# The volume per atom, Young's modulus and band gap of crystals that contain cadmium

Here we compare 12 crystals that contain cadmium. For each, the table gives the volume per atom, Young's modulus and band gap. These were calculated with LDA, using CP2K 2026.2.

```json
[
  {"crystal": "Cd3PbS4 (Pm-3m)", "volume per atom (Å³)": 20.71, "Young's modulus (GPa)": 95, "band gap (eV)": 0.00},
  {"crystal": "Cd2HgS3 (P3m1)", "volume per atom (Å³)": 24.52, "Young's modulus (GPa)": 48, "band gap (eV)": 0.21},
  {"crystal": "Mg2ZnCdO4 (P3m1)", "volume per atom (Å³)": 12.65, "Young's modulus (GPa)": 95, "band gap (eV)": 0.84},
  {"crystal": "ZnCd2S3 (P3m1)", "volume per atom (Å³)": 22.40, "Young's modulus (GPa)": 60, "band gap (eV)": 1.02},
  {"crystal": "Cd4HgTe5 (R3m)", "volume per atom (Å³)": 33.63, "Young's modulus (GPa)": 41, "band gap (eV)": 0.27},
  {"crystal": "Cd4TeSeS2 (P3m1)", "volume per atom (Å³)": 27.34, "Young's modulus (GPa)": 43, "band gap (eV)": 0.00},
  {"crystal": "CdCl2 (Pnnm)", "volume per atom (Å³)": 23.47, "Young's modulus (GPa)": 37, "band gap (eV)": 2.48},
  {"crystal": "Cd2BiSbO6 (R3)", "volume per atom (Å³)": 13.50, "Young's modulus (GPa)": 107, "band gap (eV)": 1.53},
  {"crystal": "Cd2HgSeS2 (P3m1)", "volume per atom (Å³)": 25.53, "Young's modulus (GPa)": 45, "band gap (eV)": 0.00},
  {"crystal": "CdGeAs2 (I-42d)", "volume per atom (Å³)": 24.33, "Young's modulus (GPa)": 81, "band gap (eV)": 0.00},
  {"crystal": "CdSnO2 (I4mm)", "volume per atom (Å³)": 17.47, "Young's modulus (GPa)": 63, "band gap (eV)": 0.72},
  {"crystal": "Mg2Cd2Te2SeS (Pmm2)", "volume per atom (Å³)": 28.91, "Young's modulus (GPa)": 41, "band gap (eV)": 1.01}
]
```

A higher Young's modulus usually means a smaller volume per atom in this table. The link is a tendency, not an exact one. One exception is Cd4TeSeS2 against CdCl2. Cd4TeSeS2 has the higher Young's modulus (43 GPa against 37 GPa). Yet its volume per atom is larger: 27.34 Å³ against 23.47 Å³. The Young's modulus is highest for Cd2BiSbO6 (107 GPa). It is lowest for CdCl2 (37 GPa). LDA usually gives volumes slightly smaller than measured. Densities therefore come out slightly too high.